Calculations with PBEsol in GPAW 26.7.0 gave the band gap and electron affinity of 6 films with (001) faces shown in the table.

| crystal | crystal structure | film | band gap (eV) | electron affinity (eV) |
|---|---|---|---|---|
| Ge(001) | P4_32_12 | 7.0 Å, H-capped | 1.493 | 3.67 |
| LiBr(001) | rock salt | 16.5 Å | 4.901 | 1.66 |
| Sn(001) | diamond | 6.5 Å, H-capped | 1.178 | 3.86 |
| HfO2(001) | P2_1/c | 10.4 Å | 3.748 | 3.37 |
| RbBr(001) | – | 10 Å, Rb at the surface | 4.278 | 1.57 |
| BaLaHfBiO6(001) | – | 9 Å, Bi at the surface | 2.816 | 2.49 |

The largest value of band gap belongs to LiBr(001) (4.901 eV), the smallest to Sn(001) (1.178 eV). Crystals with a larger electron affinity tend to have a smaller band gap. The tendency does not hold for LiBr(001) compared with RbBr(001). Although LiBr(001) has the larger electron affinity (1.66 eV, against 1.57 eV for RbBr(001)), its band gap of 4.901 eV is larger than the 4.278 eV of RbBr(001).